Calculated band gaps of crystals that contain gallium

Calculations with HSEsol in VASP 6.6.1 gave the band gaps shown here. The table contains 8 crystals that contain gallium. The crystal structures had been relaxed with PBEsol before these calculations. The column with the mean atomic mass comes from the formula alone.

```
crystal       structure  band gap (eV)  mean atomic mass (u)
ScAl2GaN4         P-42m          4.288                    28
Sc2AlGaN4          P3m1          3.957                    30
Sc2AlGa3P3N3         Cm          2.197                    38
YSc3GaN5             Cm          1.569                    36
Ga3AlAs4           P3m1          1.372                    67
GaTlSeS            Fmmm          0.891                    96
GaTlTeSe           Fmmm          0.674                   120
GaP           NiAs type          0.000                    50
```

Among these crystals, the band gap is largest for ScAl2GaN4 (4.288 eV). It is smallest for GaP (0.000 eV). The band gap and the mean atomic mass tend to move in opposite directions. Where the band gap is larger, the mean atomic mass is mostly lower. GaTlSeS and GaP go against this tendency. GaTlSeS has the larger band gap of the two (0.891 eV against 0.000 eV). Yet its mean atomic mass is higher (96 u against 50 u).